This table holds calculated minimum direct gaps for 7 crystals that contain oxygen. The calculations used HSE06@PBE and were run in GPAW. The crystal structures used here had been relaxed beforehand with PBEsol. Unlike the other columns, the mean atomic mass follows from the formula alone and needs no calculation.

| crystal | minimum direct gap (eV) | mean atomic mass (u) |
|---|---|---|
| CaCd5O6 (P-62m) | 1.90 | 58.2 |
| LiSiBO4 (I-4) | 8.99 | 15.7 |
| Sr6SiGeO2 (Imm2) | 0.64 | 65.8 |
| SnC2O6 (C222) | 4.28 | 26.5 |
| SiPbO4 (Pmn2_1) | 1.25 | 49.9 |
| SnCO4 (C2/m) | 3.23 | 32.5 |
| WO3 (P6/mmm) | 2.96 | 58.0 |

Of the crystals in the table, LiSiBO4 has the largest minimum direct gap, at 8.99 eV, and Sr6SiGeO2 has the smallest minimum direct gap, at 0.64 eV. The mean atomic mass and the minimum direct gap tend to move in opposite directions in this set. The tendency does not hold for CaCd5O6 and SiPbO4. With 58.2 u against 49.9 u, CaCd5O6 has the higher mean atomic mass, but its minimum direct gap, 1.90 eV, is larger than that of SiPbO4, 1.25 eV.